For this exercise, 14 films with (110) faces were calculated with PBEsol in SIESTA, and the table gives their work function and density of states near the Fermi level. These calculations start from structures that had already been relaxed with PBE.

```
crystal	crystal structure	film	work function (eV)	DOS within 0.2 eV of the Fermi level (states/eV per atom)
HfTiN2(110)	P4/mmm	4.4 Å	2.075	0.52
HfTi2N3(110)	I4/mmm	8.7 Å	2.458	0.47
Hf2NiRu(110)	P4/mmm	4.5 Å	3.602	0.65
ScRu(110)	CsCl type	9.1 Å	3.698	0.99
Ni(110)	fcc	3.7 Å	4.105	2.00
TiRu(110)	CsCl type	8.7 Å	4.264	0.72
MnPtSb(110)	half-Heusler	4.4 Å	4.320	0.72
TiRe2Mo(110)	Heusler	11.0 Å	4.342	0.89
NbAlRu2(110)	P4/mmm	6.6 Å	4.531	0.79
Tl2WCl6(110)	Fm-3m	7.1 Å	4.547	1.25
CoNiCu(110)	I4mm	5.3 Å	4.638	1.29
VNiPd(110)	Imm2	8.6 Å	4.721	1.25
Fe2CoCu(110)	Pmmm	4.2 Å	4.758	1.15
VAu4(110)	I4/m	13.8 Å	4.910	1.00
```

If we order the crystals by work function, the density of states near the Fermi level mostly increases along the list as well. Not every pair follows this. Although VAu4(110) has a larger work function than Ni(110) (4.910 eV against 4.105 eV), its density of states near the Fermi level is lower (1.00 states/eV per atom against 2.00 states/eV per atom).

In this set, no crystal has a density of states near the Fermi level above that of Ni(110) (2.00 states/eV per atom), and none has one below that of HfTi2N3(110) (0.47 states/eV per atom). If we separate the 3 crystals that contain hafnium from the rest, the mean density of states near the Fermi level is 0.55 states/eV per atom for the first group and 1.10 states/eV per atom for the second.